The following table presents the band gap and electron affinity of 9 sheets that contain germanium, as calculated with HSE06 using VASP 6.6.1. Structural relaxation preceded these calculations and was performed with rev-vdW-DF2.

| crystal | form | band gap (eV) | electron affinity (eV) |
|---|---|---|---|
| GeS | 2 layers | 2.144 | 3.189 |
| TiGeO3 | single layer | 2.879 | 3.471 |
| GeSnS3 | single layer | 2.602 | 3.497 |
| GeC | 2 layers | 1.824 | 3.526 |
| Ge3SnSe4 | 2 layers | 1.322 | 3.566 |
| GeSe | 5 layers | 1.263 | 3.579 |
| La2GeI2 | 2 layers | 0.726 | 4.364 |
| Sc2Ge2Se5 | 2 layers | 1.272 | 4.729 |
| Sc2Ge2S5 | single layer | 1.484 | 4.805 |

The band gap and the electron affinity vary largely in opposite directions: a larger band gap usually coincides with a smaller electron affinity. Sc2Ge2S5 and GeSe do not follow the tendency. The band gap is 1.484 eV for Sc2Ge2S5 and 1.263 eV for GeSe, so larger for Sc2Ge2S5, while the electron affinity of Sc2Ge2S5 (4.805 eV) is larger than that of GeSe (3.579 eV). The largest band gap in the table belongs to TiGeO3, with 2.879 eV. The smallest band gap is that of La2GeI2, with 0.726 eV.